## Crystals of three elements and their Poisson's ratio, elastic constant C44, elastic constant C33 and elastic constant C13

This page gathers Poisson's ratio, elastic constant C44, elastic constant C33 and elastic constant C13 for 15 crystals of three elements. None of these numbers are measured. They come from LDA calculations run in CP2K 2026.2.

\begin{tabular}{lrrrrr}
\hline
crystal & structure & Poisson's ratio & C44 (GPa) & C33 (GPa) & C13 (GPa) \\
\hline
B3PN2 & I-4m2 & 0.14 & 307.58 & 590.12 & 141 \\
MgTiO3 & R-3 & 0.28 & 85.74 & 280.52 & 98 \\
ZrSiS & P4/nmm & 0.22 & 96.65 & 258.16 & 86 \\
Si2SnC & I-42d & 0.23 & 105.57 & 178.41 & 89 \\
GaIn2As3 & P3m1 & 0.28 & 28.08 & 122.16 & 35 \\
AlGa4As5 & I-4 & 0.25 & 57.67 & 115.78 & 53 \\
Al2GaSb3 & P3m1 & 0.26 & 29.25 & 112.02 & 29 \\
Ga2SbP & P-4m2 & 0.25 & 51.13 & 111.42 & 49 \\
Al2TlP3 & I-4m2 & 0.28 & 52.24 & 109.79 & 60 \\
InTlS2 & P6\_3/mmc & 0.30 & 28.25 & 92.88 & 41 \\
Zn2TeSe & I-42d & 0.30 & 39.08 & 86.93 & 51 \\
BiSbSe3 & R3m & 0.24 & 35.84 & 58.61 & 31 \\
AgSbI4 & P3m1 & 0.40 & 8.84 & 58.18 & 30 \\
Bi2Te2Se & R3m & 0.25 & 37.74 & 57.96 & 32 \\
In2TeSe & P6\_3mc & 0.29 & 7.76 & 35.66 & 13 \\
\hline
\end{tabular}

Among these crystals, AgSbI4 has the highest Poisson's ratio (0.40) and B3PN2 the lowest (0.14). On the whole, a higher Poisson's ratio goes with a lower elastic constant C44 in this table. Expect some exceptions. Compare MgTiO3 with BiSbSe3: MgTiO3 has a higher Poisson's ratio (0.28 versus 0.24), and still its elastic constant C44 of 85.74 GPa is higher than the 35.84 GPa of BiSbSe3. Likewise, Zn2TeSe and GaIn2As3 do not follow the pattern. Although the Poisson's ratio of Zn2TeSe (0.30) is higher than that of GaIn2As3 (0.28), the elastic constant C44 of Zn2TeSe (39.08 GPa) is higher than that of GaIn2As3 (28.08 GPa). Averaged over the 3 crystals that contain phosphorus, the Poisson's ratio is 0.22, compared with 0.28 for the rest.